**Crystals that contain cobalt: Poisson's ratio and elastic constant C44**

This page gathers Poisson's ratio and elastic constant C44 for 9 crystals that contain cobalt. None of these numbers are measured. They come from SevenNet-l3i5 calculations run in SevenNet.

| crystal | Poisson's ratio | C44 (GPa) |
|---|---|---|
| MnCo4Ni3 (P-4m2) | 0.2682 | 132.9 |
| Co5Pd (P4/mmm) | 0.3140 | 112.6 |
| Co2RhIr (P3m1) | 0.3363 | 97.9 |
| ZrNb2Co7Mo3 (R3m) | 0.3658 | 56.7 |
| CoHgAsBr (P3m1) | 0.3777 | 3.7 |
| MnCoNiPb (F-43m) | 0.3828 | 68.7 |
| Sc2CoGeN4 (P-6m2) | 0.4022 | 46.1 |
| TaCoSi (half-Heusler) | 0.4130 | 27.5 |
| CoNiRuSi6 (I4mm) | 0.4137 | 58.5 |

The highest elastic constant C44 in the table belongs to MnCo4Ni3 (132.9 GPa). The lowest elastic constant C44 belongs to CoHgAsBr (3.7 GPa). Crystals with a higher Poisson's ratio tend to have a lower elastic constant C44, though not in every case.

An example that breaks the pattern: CoNiRuSi6 (Poisson's ratio 0.4137, elastic constant C44 58.5 GPa) and CoHgAsBr (Poisson's ratio 0.3777, elastic constant C44 3.7 GPa). Although the Poisson's ratio of CoNiRuSi6 is higher, its elastic constant C44 is higher. MnCoNiPb is also an exception when compared with ZrNb2Co7Mo3. Its Poisson's ratio is higher, 0.3828 compared with 0.3658, while its elastic constant C44 is higher, 68.7 GPa compared with 56.7 GPa. Compare CoHgAsBr and MnCoNiPb. Their Poisson's ratio is close (0.3777 versus 0.3828), while their elastic constant C44 is not (3.7 GPa versus 68.7 GPa).